Crystals of space group R3m that contain nitrogen and their calculated density of states near the Fermi level, lattice parameter a and density

The density of states near the Fermi level, lattice parameter a and density of 10 crystals of space group R3m that contain nitrogen, calculated at the LDA level with VASP 6.6.1, are listed in the table.

| crystal | DOS within 0.2 eV of the Fermi level (states/eV per atom) | a (Å) | density (g/cm³) |
|---|---|---|---|
| B4Sb2AsN | 0.10 | 3.40 | 5.644 |
| Al4Sb2AsN | 0.20 | 3.92 | 4.154 |
| Ga4Sb2AsN | 0.20 | 3.94 | 5.763 |
| In4Sb2AsN | 0.22 | 4.19 | 6.081 |
| AlInSbN | 0.26 | 3.84 | 5.523 |
| ZrTiCN | 0.30 | 3.13 | 6.366 |
| TiVCN | 0.40 | 2.93 | 5.829 |
| Hf2NbCr2N5 | 0.47 | 3.07 | 10.610 |
| Ti2Nb2VN5 | 0.47 | 2.98 | 7.080 |
| TiMoN | 0.56 | 2.95 | 7.441 |

The upper end of the density of states near the Fermi level range is occupied by TiMoN (0.56 states/eV per atom) and the lower end by B4Sb2AsN (0.10 states/eV per atom). A higher density is generally accompanied by a higher density of states near the Fermi level, although the trend is not strict. An exception is provided by Ga4Sb2AsN and AlInSbN: Ga4Sb2AsN has the higher density (5.763 g/cm³ against 5.523 g/cm³), yet its density of states near the Fermi level is lower (0.20 states/eV per atom against 0.26 states/eV per atom). Although the densities of Ga4Sb2AsN and TiVCN are almost equal, at 5.763 g/cm³ and 5.829 g/cm³, their densities of states near the Fermi level differ markedly, at 0.20 states/eV per atom and 0.40 states/eV per atom. For the 5 crystals that contain antimony, the density of states near the Fermi level averages 0.20 states/eV per atom, against 0.44 states/eV per atom for all other entries. Calculated with LDA, volumes typically fall a little below the measured ones, so the densities are slightly too high.